**Work function, surface energy and mean nearest-neighbour distance for a set of films that contain osmium**

The table below lists the work function, surface energy and mean nearest-neighbour distance of 14 films that contain osmium, calculated with PBEsol in VASP.

| crystal | crystal structure | film | work function (eV) | surface energy (J/m²) | mean nearest-neighbour distance (Å) |
|---|---|---|---|---|---|
| LuYAgOs(110) | F-43m | 4.8 Å | 3.28 | 1.26 | 2.734 |
| OsSbSe(001) | P2_1/c | 11.8 Å | 4.66 | 1.32 | 2.468 |
| OsSe2(010) | Pnnm | 8.9 Å | 4.90 | 1.41 | 2.398 |
| OsSbS(001) | P2_1/c | 11.6 Å | 4.64 | 1.41 | 2.381 |
| Al4RuOs(100) | C2/m | 16.7 Å | 3.08 | 1.96 | 2.580 |
| OsSb2(100) | Pnnm | 6.0 Å | 4.57 | 2.06 | 2.543 |
| LaOs2Si2(100) | I4/mmm | 4.2 Å | 4.17 | 2.27 | 2.530 |
| OsO2(001) | rutile | 8.0 Å | 4.11 | 2.35 | 1.903 |
| YOs2(10-10) | P6_3/mmc | 9.1 Å | 3.22 | 2.37 | 2.656 |
| OsB2(100) | Pmmn | 8.6 Å | 5.18 | 2.74 | 1.890 |
| HfOs(110) | CsCl type | 11.4 Å | 4.61 | 2.87 | 2.734 |
| BeOs2Si(110) | Heusler | 4.1 Å | 5.17 | 2.91 | 2.443 |
| OsSi(001) | P2_13 | 9.5 Å | 4.96 | 2.99 | 2.370 |
| ZrOs2(10-10) | P6_3/mmc | 13.4 Å | 4.02 | 3.05 | 2.645 |

- In terms of work function, OsB2(100) comes out on top with 5.18 eV, and Al4RuOs(100) at the bottom with 3.08 eV.
- A larger work function mostly goes together with a smaller mean nearest-neighbour distance in this table.
- A counterexample is given by OsSbSe(001) and OsO2(001). Although OsSbSe(001) has the larger work function (4.66 eV against 4.11 eV), a larger mean nearest-neighbour distance is obtained for it (2.468 Å against 1.903 Å).
- The same is seen when HfOs(110) is compared with Al4RuOs(100). Although the work function of HfOs(110) is larger (4.61 eV vs. 3.08 eV), the mean nearest-neighbour distance of HfOs(110) is larger, at 2.734 Å compared with 2.580 Å for Al4RuOs(100).
- The mean nearest-neighbour distance of LaOs2Si2(100) (2.530 Å) and that of OsO2(001) (1.903 Å) differ clearly, even though their work function is almost the same (4.17 eV and 4.11 eV).